Elastic constant C11 and lattice parameter c of crystals of space group P-31m that contain oxygen

The table lists the elastic constant C11 and lattice parameter c of 10 crystals of space group P-31m that contain oxygen, calculated with PBEsol in the unnamed plane-wave code.

```
crystal	C11 (GPa)	c (Å)
Mn2ZnO6	327	4.31
ZrGe2O6	398	4.57
Ti6NO2	351	4.73
CaRu2O6	229	4.76
CaIr2O6	222	4.80
CaRh2O6	223	4.82
CaCo2O6	244	4.98
Sc6O	132	5.13
SrBi2O6	171	5.34
Y6O	97	5.59
```

Across the table, the lattice parameter c tends to be smaller in crystals whose elastic constant C11 is higher. CaCo2O6 departs from this pattern relative to CaIr2O6. Its elastic constant C11 is higher, 244 GPa against 222 GPa, while its lattice parameter c is larger, 4.98 Å against 4.80 Å. ZrGe2O6 has the highest elastic constant C11, 398 GPa, while Y6O has the lowest, 97 GPa.